The band gap, mean nearest-neighbour distance and density shown below were not measured but calculated, with PBE in VASP 6.6.1, for 10 crystals of space group I-42d. The values of mean atomic mass are not outcomes of the calculations but follow from the formula of each crystal.

```
crystal,band gap (eV),mean nearest-neighbour distance (Å),mean atomic mass (u),density (g/cm³)
La2PbS4,2.2,2.9232,87.6,6.0
SiSnC2,1.3,1.9803,42.7,5.4
CdGeAs2,0.0,2.5376,83.7,5.3
In2AsP,0.0,2.6098,83.9,5.0
SiGeN2,0.0,1.9146,32.2,4.3
GeSe2,1.6,2.4024,76.9,4.3
MgSnAs2,0.4,2.6452,73.2,4.3
Mg2SiO4,4.2,1.7495,20.1,2.9
KLiF2,6.3,2.0795,21.0,2.4
MgCl2,5.3,2.3612,31.7,1.6
```

Reading down the column, we find that the mean nearest-neighbour distance is largest for La2PbS4, at 2.9232 Å, and smallest for Mg2SiO4, at 1.7495 Å. The mean nearest-neighbour distance and the mean atomic mass generally go up together here: where the mean nearest-neighbour distance is larger, the mean atomic mass is usually higher too.

An exception can be found in MgSnAs2 and CdGeAs2. With 2.6452 Å, MgSnAs2 has a larger mean nearest-neighbour distance than CdGeAs2 with 2.5376 Å, yet its mean atomic mass (73.2 u) is lower than the mean atomic mass of CdGeAs2 (83.7 u). We see the same kind of exception when we compare KLiF2 with SiGeN2. The mean nearest-neighbour distance of KLiF2 is larger, 2.0795 Å rather than 1.9146 Å, but its mean atomic mass is lower, with 21.0 u for KLiF2 and 32.2 u for SiGeN2. GeSe2 and MgCl2 are close in mean nearest-neighbour distance, at 2.4024 Å and 2.3612 Å, but they differ clearly in mean atomic mass, which is 76.9 u for GeSe2 and 31.7 u for MgCl2.